## Computed minimum direct gaps for a set of crystals that contain indium

For 6 crystals that contain indium we collect here the minimum direct gaps, obtained from calculations with HSE06 in VASP. The crystal structures had been relaxed beforehand with r2SCAN. Only the mean atomic mass is not a calculated quantity here. It is determined by the chemical formula.

```
crystal	structure	minimum direct gap (eV)	mean atomic mass (u)
GaInS3	P6_3/mmc	0.90	56.1
InBN2	P-4m2	1.99	38.4
Ga3In2As5	R3m	0.59	81.3
Al2InAsP2	P3m1	2.52	50.9
ScGa2InO6	P-3m1	4.03	39.5
YScInN3	I4mm	1.75	48.5
```

The minimum direct gap is largest for ScGa2InO6 (4.03 eV) and smallest for Ga3In2As5 (0.59 eV). The minimum direct gap and the mean atomic mass broadly run against each other: where the minimum direct gap is larger, the mean atomic mass is usually lower. One exception is Al2InAsP2: its minimum direct gap of 2.52 eV is larger than that of InBN2 (1.99 eV), but its mean atomic mass, 50.9 u, is higher than the 38.4 u of InBN2.